Mean nearest-neighbour distance, formation energy and density of crystals of space group Fmm2

The numbers below are calculated, not measured. They give mean nearest-neighbour distance, formation energy and density for 8 crystals of space group Fmm2, from PBEsol runs in VASP 6.6.1. The mean atomic mass is not a result of the runs. It comes from the formula.

| crystal | mean atomic mass (u) | mean nearest-neighbour distance (Å) | formation energy (eV/atom) | density (g/cm³) |
|---|---|---|---|---|
| PtIr7 | 192.6 | 2.7031 | 0.12 | 22.420 |
| Ga4TeSeS2 | 68.7 | 2.5491 | -0.37 | 5.043 |
| Ga3InSb2As2 | 89.7 | 2.5438 | -0.16 | 5.530 |
| Al3InSb2P2 | 62.7 | 2.4894 | -0.23 | 4.047 |
| FeAg2SnS4 | 64.8 | 2.3364 | -0.25 | 4.935 |
| TaW7N8 | 98.7 | 2.1832 | -0.43 | 16.131 |
| Al2B2SbP3 | 36.3 | 2.1417 | -0.06 | 3.486 |
| Ba3Ti2O7 | 51.6 | 2.1319 | -3.19 | 6.119 |

The largest mean nearest-neighbour distance in the table belongs to PtIr7 (2.7031 Å). The smallest belongs to Ba3Ti2O7 (2.1319 Å). Mean nearest-neighbour distance and mean atomic mass tend to go together. Where the mean nearest-neighbour distance is larger, the mean atomic mass is usually higher too. The trend breaks for Ga4TeSeS2 and TaW7N8. Their mean nearest-neighbour distances are 2.5491 Å and 2.1832 Å, their mean atomic masses 68.7 u and 98.7 u. So Ga4TeSeS2 has the larger mean nearest-neighbour distance but a lower mean atomic mass.